**Crystals of space group R-3m that contain rhodium: calculated formation energy and density of states near the Fermi level**

This table gives the formation energy and density of states near the Fermi level of 10 crystals of space group R-3m that contain rhodium, as obtained from PBE calculations carried out in GPAW. No calculation is needed for the mean atomic mass, which follows from the formula. Whether all of these crystals can be made is not something these calculations show, and some exist only on paper.

| crystal | formation energy (eV/atom) | mean atomic mass (u) | DOS within 0.2 eV of the Fermi level (states/eV per atom) |
|---|---|---|---|
| Li2Ga4PtRh | -0.5846 | 73.85 | 0.3 |
| Li2ScTaRh4 | -0.5877 | 81.43 | 0.5 |
| Li2ScTiRh4 | -0.6116 | 64.79 | 0.5 |
| Li2ScNbRh4 | -0.5447 | 70.42 | 0.5 |
| Li2ScVRh4 | -0.4916 | 65.18 | 0.6 |
| In2Cu3Rh3 | -0.0302 | 91.13 | 0.7 |
| Al2Cu3Rh3 | -0.2695 | 69.17 | 0.7 |
| RhRu | 0.0536 | 101.99 | 1.1 |
| Al4NiRhMo2 | -0.2904 | 57.68 | 1.2 |
| CuRh | 0.0670 | 83.23 | 1.4 |

Looking down the table, one sees that the formation energy mostly follows the density of states near the Fermi level: crystals with a higher density of states near the Fermi level usually have a higher formation energy. A comparison of Li2ScTiRh4 with Li2Ga4PtRh runs against this tendency: Li2ScTiRh4 has a higher density of states near the Fermi level (0.5 states/eV per atom against 0.3 states/eV per atom), and yet its formation energy, -0.6116 eV/atom, is lower than the -0.5846 eV/atom of Li2Ga4PtRh. Of all entries, CuRh shows the highest formation energy, at 0.0670 eV/atom, while Li2ScTiRh4 shows the lowest formation energy, at -0.6116 eV/atom. The 5 crystals that contain lithium have a mean formation energy of -0.5640 eV/atom, compared with -0.0939 eV/atom for the remaining crystals.